We calculated the ionisation energy and electron affinity of 7 films that contain magnesium using rSCAN as implemented in VASP 6.6.1, and the results are collected in the following table. Structural relaxation preceded these calculations and was done with r2SCAN.

```
crystal	crystal structure	film	ionisation energy (eV)	electron affinity (eV)
CaMg2Sb2(10-11)	P-3m1	10.6 Å	5.18	3.936
Mg2Si(311)	antifluorite	17.2 Å	3.91	3.809
Mg5Te3Se2(100)	C2/m	13.7 Å	5.47	3.780
Mg2Ge(110)	antifluorite	11.2 Å	4.12	3.711
MgSe(110)	zinc blende	8.4 Å	6.57	3.222
Mg3Se2S(11-20)	P3m1	6.2 Å	6.20	3.007
MgO(001)	rock salt	10.5 Å	5.54	1.268
```

The largest electron affinity in the table is found for CaMg2Sb2(10-11), at 3.936 eV, and the smallest for MgO(001), at 1.268 eV. Across the table, the electron affinity generally runs opposite to the ionisation energy: where the ionisation energy is higher, the electron affinity is usually smaller. Not all pairs follow the trend. For MgSe(110), the ionisation energy is higher than for MgO(001) (6.57 eV against 5.54 eV), while the electron affinity of MgSe(110) (3.222 eV) is larger than that of MgO(001) (1.268 eV). A similar ionisation energy, 5.47 eV for Mg5Te3Se2(100) and 5.54 eV for MgO(001), does not imply a similar electron affinity: the values are 3.780 eV and 1.268 eV.